Worked example with crystals of space group P2_1/m that contain oxygen and their mean nearest-neighbour distance and band gap

We calculated the mean nearest-neighbour distance and band gap for 10 crystals of space group P2_1/m that contain oxygen and collected the results in the table below. The method was PBE+D3(BJ), and the program was VASP 6.6.1. Keep in mind that PBE+D3(BJ) usually gives band gaps that are smaller than the measured values.

| crystal | mean nearest-neighbour distance (Å) | band gap (eV) |
|---|---|---|
| TaVO5 | 1.794 | 1.8 |
| AgSO3 | 1.689 | 1.4 |
| MgSn2O3 | 2.090 | 1.3 |
| Tl4O3 | 2.384 | 0.7 |
| Cu2BiSbO4 | 2.057 | 0.5 |
| CuSO3 | 1.633 | 0.5 |
| CdSnO2 | 2.137 | 0.5 |
| AuSO3 | 1.673 | 0.3 |
| In4O3 | 2.265 | 0.0 |
| Ga4O3 | 2.070 | 0.0 |

In this set of crystals, the mean nearest-neighbour distance told us little about the band gap. We saw no clear pattern between them. MgSn2O3 and Ga4O3 had nearly the same mean nearest-neighbour distance (2.090 Å and 2.070 Å), but their band gap differed clearly: 1.3 eV against 0.0 eV.